Results for crystals of two elements: densities of states near the Fermi level

The table below lists the densities of states near the Fermi level of 10 crystals of two elements, which we calculate with PBE in FLEUR. Before these calculations, the crystal structures are relaxed with r2SCAN. The mean atomic mass is given by the formula and is not a calculated result.

| crystal | mean atomic mass (u) | DOS within 0.2 eV of the Fermi level (states/eV per atom) |
|---|---|---|
| Zn3P2 (Pn-3m) | 51.62 | 0.124 |
| Ge3C (P2_1/m) | 57.48 | 0.172 |
| TaN (wurtzite) | 97.48 | 0.199 |
| Ir2B3 (C2/m) | 83.37 | 0.308 |
| CoGe (P2_13) | 65.78 | 0.376 |
| Cd7Ge (P4/mmm) | 107.44 | 0.399 |
| Ta3Al5 (Pmmm) | 84.72 | 0.497 |
| WMo (Cmme) | 139.90 | 0.552 |
| TaMo7 (C2/m) | 106.57 | 0.555 |
| W2Mo5 (C2/m) | 121.06 | 0.575 |

The density of states near the Fermi level is highest for W2Mo5, at 0.575 states/eV per atom, and lowest for Zn3P2, at 0.124 states/eV per atom. The table shows a general tendency for the mean atomic mass to increase along with the density of states near the Fermi level, although not in every case. An exception is CoGe: its density of states near the Fermi level of 0.376 states/eV per atom is higher than that of TaN (0.199 states/eV per atom), while its mean atomic mass of 65.78 u is lower than that of TaN (97.48 u). The mean density of states near the Fermi level is 0.561 states/eV per atom among the 3 crystals that contain molybdenum and 0.296 states/eV per atom among the others.